Calculated lattice parameter a and density for crystals of space group P-6m2 that contain sulfur

We take 8 crystals of space group P-6m2 that contain sulfur and compare their lattice parameter a and density, calculated with vdW-DF-C09 using SIESTA 5.4.2. The mean atomic mass is not a calculated result. It follows directly from the formula.

```
crystal    a (Å)  mean atomic mass (u)  density (g/cm³)
Al2SeS     3.660                 41.25              3.0
AlGaIn2S6  3.989                 51.87              4.1
MoSnS4     3.383                 57.15              4.9
Ga2SeS     3.698                 62.62              4.5
NbWS4      3.226                 67.50              6.2
ReSnS4     3.414                 72.19              6.2
TaNbW2S8   3.225                 74.83              6.9
In2SeS     3.962                 85.17              5.1
```

As the density goes up, the mean atomic mass mostly goes up with it. Take NbWS4 and In2SeS: the density is higher for NbWS4 (6.2 g/cm³ against 5.1 g/cm³), but the mean atomic mass is lower (67.50 u against 85.17 u). The volume per atom decides it here. For In2SeS it is 27.772 Å³, for NbWS4 only 17.992 Å³. Since density is the mean atomic mass divided by that volume, In2SeS ends up less dense even though its atoms are heavier. Split the table: the 3 crystals that contain selenium average 4.2 g/cm³ in density, the remaining ones 5.7 g/cm³.